Below are the surface energy and mean nearest-neighbour distance of 9 films with (010) faces. All values come from PET-OMat-S calculations run in UPET 0.3.1.

| crystal | crystal structure | film | surface energy (J/m²) | mean nearest-neighbour distance (Å) |
|---|---|---|---|---|
| YTlGe(010) | Cmcm | 15.5 Å | 0.90 | 2.988 |
| HfTi2N3(010) | C2/c | 4.6 Å | 2.63 | 2.098 |
| AlGaInP3(010) | Imm2 | 4.0 Å | 0.57 | 2.353 |
| InAs(010) | rock salt | 10.2 Å | 0.45 | 2.794 |
| MgZnO2(010) | Cmmm | 11.8 Å | 2.93 | 1.938 |
| FeCoNi(010) | Imm2 | 8.7 Å | 2.49 | 2.433 |
| NbMn(010) | Cmmm | 13.4 Å | 1.79 | 2.560 |
| InSb(010) | Pmmn | 9.0 Å | 0.30 | 3.008 |
| NiPdGe2(010) | P2_1/m | 5.3 Å | 1.09 | 2.376 |

In general, a higher surface energy goes with a smaller mean nearest-neighbour distance in this table. The tendency does not hold for NbMn(010) and AlGaInP3(010). Although NbMn(010) has a higher surface energy (1.79 J/m² against 0.57 J/m²), its mean nearest-neighbour distance is larger (2.560 Å against 2.353 Å).

The surface energy ranges from 0.30 J/m² for InSb(010) to 2.93 J/m² for MgZnO2(010). A mean surface energy of 0.44 J/m² is found for the 3 crystals that contain indium. The other crystals average 1.97 J/m².